## Films that contain zirconium: surface energy and mean nearest-neighbour distance

The table below lists the surface energy and mean nearest-neighbour distance of 9 films that contain zirconium, all calculated with PET-MAD-S 1.6 in UPET.

```
crystal	crystal structure	film	surface energy (J/m²)	mean nearest-neighbour distance (Å)
Zr3Ru2WSi3(010)	Amm2	5.9 Å	2.6	2.5567
SrZrPI(11-20)	R3m	6.0 Å	0.6	2.7777
CsZrBr3(10-10)	P6_3/mmc	13.8 Å	0.1	2.9640
ZrHfSiGe(100)	Pmn2_1	3.8 Å	1.7	2.6096
ZrHf(10-10)	R-3m	5.5 Å	1.8	2.9581
ZrTiN2(10-10)	R-3m	4.5 Å	2.8	1.9941
Zr2Si(101)	I4/mcm	4.1 Å	2.0	2.6750
ZrC(110)	rock salt	6.6 Å	3.4	2.1886
ZrHfN2(110)	P4/mmm	4.6 Å	1.6	2.2318
```

As a rule, though not without exceptions, the crystals whose mean nearest-neighbour distance is larger are those whose surface energy is lower. You can see an exception in Zr2Si(101) and ZrHfN2(110): Zr2Si(101) has the larger mean nearest-neighbour distance of the two, 2.6750 Å compared with 2.2318 Å, and still its surface energy (2.0 J/m²) is higher than that of ZrHfN2(110) (1.6 J/m²). Compare CsZrBr3(10-10) and ZrHf(10-10): their mean nearest-neighbour distance is almost the same (2.9640 Å and 2.9581 Å), but their surface energy clearly differs, 0.1 J/m² against 1.8 J/m². The surface energy is highest for ZrC(110), at 3.4 J/m², and lowest for CsZrBr3(10-10), at 0.1 J/m².